Crystals of space group Cmm2: Poisson's ratio and maximum zone-centre phonon frequency without LO shift

Listed here are 14 crystals of space group Cmm2 with their Poisson's ratio and maximum zone-centre phonon frequency without LO shift, calculated with MACE-MPA-0 in MACE. The column for mean atomic mass is derived from the formula alone. Some of these crystals exist only on paper. The calculations do not show whether all of them can be made.

```
crystal	Poisson's ratio	mean atomic mass (u)	max. phonon at Γ, no LO shift (cm⁻¹)
Ta2ReW3	0.34	183	184.49
Si5Sn2Pb	0.35	73	370.39
Hf2TaIrO8	0.34	72	732.88
Hf2NbIrO8	0.34	64	699.59
ZrTi2Pb3O9	0.29	64	764.66
LuHf2NbO8	0.30	63	758.59
Hf2VIrO8	0.33	61	705.40
Hf2VMoO8	0.32	53	725.19
Hf2SiSnO8	0.28	53	791.18
HfGeSn2O8	0.28	51	750.20
Zr2GeSnO8	0.29	42	735.57
MnFe7B4	0.22	41	518.94
Ba2CaTi3O9	0.26	40	765.09
Mg2Sb3AsO12	0.25	38	763.59
```

- The highest Poisson's ratio in the table is that of Si5Sn2Pb, 0.35. The lowest is that of MnFe7B4, 0.22.
- Crystals with a higher mean atomic mass mostly have a higher Poisson's ratio as well.
- The tendency does not hold for ZrTi2Pb3O9 and Hf2VIrO8. Although the mean atomic mass of ZrTi2Pb3O9 is higher (64 u against 61 u), its Poisson's ratio is lower (0.29 against 0.33).
- A second deviation occurs for Hf2SiSnO8 and Zr2GeSnO8. Although the mean atomic mass of Hf2SiSnO8 is higher (53 u against 42 u), its Poisson's ratio is lower (0.28 against 0.29).
- Averaged over the 3 crystals that contain iridium, the Poisson's ratio is 0.34. The other crystals average 0.29.